## Table of volume per atom and formation energy for crystals of four elements

The table lists the volume per atom and formation energy of 14 crystals of four elements. All values were calculated with SevenNet-l3i5 in SevenNet.

```
crystal      structure  volume per atom (Å³)  formation energy (eV/atom)
Ga4In2Sb5P          Pm                 30.11                      -0.156
NaMn2InSe4       I-42m                 28.56                      -0.609
Sr4Al3GaGe4      P-6m2                 25.73                      -0.491
CuAgGeS3            Cm                 20.75                      -0.268
V2GaAg4Si         R-3m                 16.42                       0.248
HfNbPb2O6         I4/m                 14.03                      -2.222
HfSi3Pb2N8          Pm                 13.88                      -0.316
Hf2CoNi3Si4       C222                 13.59                      -0.771
Ni6Ir2Si7Ge         Pm                 12.99                      -0.534
Sr2TiRuO6         I4/m                 12.37                      -2.470
ZrSiN2F2          Fdd2                 12.35                      -1.955
MgScGaO4           R3m                 11.60                      -2.684
ZrHfGe2O8          P-1                 11.30                      -2.445
YTi2Al3O9         Cmmm                  9.95                      -2.592
```

V2GaAg4Si has the highest formation energy in the table, 0.248 eV/atom. The lowest formation energy belongs to MgScGaO4, with -2.684 eV/atom. As a rule, the formation energy is higher in the crystals whose volume per atom is larger. The rule is not strict. The trend has exceptions. One is NaMn2InSe4. Its volume per atom is 28.56 Å³, above the 16.42 Å³ of V2GaAg4Si. But its formation energy, -0.609 eV/atom, is lower than the 0.248 eV/atom of V2GaAg4Si.